Collected below are 8 crystals of space group I-42d and their mean nearest-neighbour distance and birefringence, each value the result of an r2SCAN calculation in the unnamed code.

```
crystal  mean nearest-neighbour distance (Å)  birefringence, extraordinary less ordinary index
Si2GeN4                                 1.76                                              0.00
NaPN2                                   1.83                                             -0.02
LiAlS2                                  2.30                                              0.03
GeSe2                                   2.37                                              0.07
SnS2                                    2.41                                              0.07
LiAlSe2                                 2.44                                              0.04
HfSe2                                   2.51                                              0.10
LiAlTe2                                 2.67                                              0.06
```

By and large, the larger the mean nearest-neighbour distance, the higher the birefringence. LiAlSe2 and GeSe2 go against this tendency. LiAlSe2 has the larger mean nearest-neighbour distance (2.44 Å against 2.37 Å), yet its birefringence is lower than that of GeSe2: 0.04 compared with 0.07.

In the series LiAlS2 2.30 Å, LiAlSe2 2.44 Å, LiAlTe2 2.67 Å, only one element changes, moving down its group, and the mean nearest-neighbour distance grows every time. Looking at mean nearest-neighbour distance alone, LiAlTe2 leads with 2.67 Å, and Si2GeN4 trails with 1.76 Å.